This table covers 9 point defects in crystals that contain selenium. For each one it gives the distance to the site's neighbours and change in volume per atom. We calculated these with PBEsol, using VASP.

```
crystal    crystal structure                                                             defect  mean distance to neighbours (Å)  change in volume (%)
Cd3Te2Se                P3m1                                         Bi-doped, cell of 36 atoms                           2.8244                 0.290
MgSe2               P6_3/mmc                                          P-doped, cell of 24 atoms                           2.2587                -0.979
Ca4Te3Se               Pm-3m                                         Sb-doped, cell of 32 atoms                           3.2219                 1.110
Pb7SeS6                 R-3m                                                           16.7% Br                           3.2682                 3.720
CdSe             zinc blende                                          I-doped, cell of 32 atoms                           2.9988                 2.831
Cd4TeSeS2                R3m                                                             25% Al                           2.4893                -2.784
Se                      Pbam                                                            3.12% I                           3.0572                 5.947
HfSiSe                P4/nmm  Br-doped, −1% biaxial strain in the (001) plane, cell of 48 atoms                           2.7568                 0.344
BeSe             zinc blende                                          P-doped, cell of 54 atoms                           2.1297                -0.479
```

There is a trend in the table. Crystals with a larger change in volume per atom tend to have a larger distance to the site's neighbours. An exception is P-doped BeSe. Its change in volume per atom is larger than that of Cd4TeSeS2 with 25% Al, at -0.479 % against -2.784 %. Its distance to the site's neighbours is smaller, though, at 2.1297 Å against 2.4893 Å.

Taking only the 3 crystals that contain tellurium, the mean change in volume per atom is -0.461 %. Taking all the others, it is 1.897 %. In the table, the change in volume per atom ranges from -2.784 % for Cd4TeSeS2 with 25% Al to 5.947 % for Se with 3.12% I. So Se with 3.12% I has the largest change in volume per atom and Cd4TeSeS2 with 25% Al the smallest change in volume per atom.